Table of product of resistivity and mean free path, density and c-axis Drude plasma energy for crystals that contain palladium

For 12 crystals that contain palladium, the product of resistivity and mean free path, density and c-axis Drude plasma energy were calculated with r2SCAN in the unnamed code and collected in the table below.

```
crystal,structure,resistivity × mean free path (×10⁻¹⁶ Ω m²),density (g/cm³),c-axis Drude plasma energy (eV)
CuPd2,I4/mmm,7.822,11.08,5.8
CdPd,WC type,10.255,10.53,7.3
CuPdSn2,P-3m1,10.420,8.75,6.3
PdTe,NiAs type,10.446,8.93,6.6
InCuPd2,P3m1,11.244,10.22,5.1
Ti2Pd,I4/mmm,11.344,7.03,3.9
AgPd2Sn,P-6m2,13.048,9.36,4.9
CaPd2P2,I4/mmm,13.275,6.28,6.2
NbPd3,I4/mmm,13.527,11.21,3.7
Pd2Mo,I4/mmm,17.434,11.33,3.4
Zr2PdSb3,P-4m2,20.009,8.03,1.5
Ni2Pd2SiGe,P4mm,26.194,9.15,3.4
```

Pd2Mo showed the highest density in the table (11.33 g/cm³), while the lowest density, 6.28 g/cm³, was found for CaPd2P2. In these data, the c-axis Drude plasma energy did not follow the density in any recognisable way.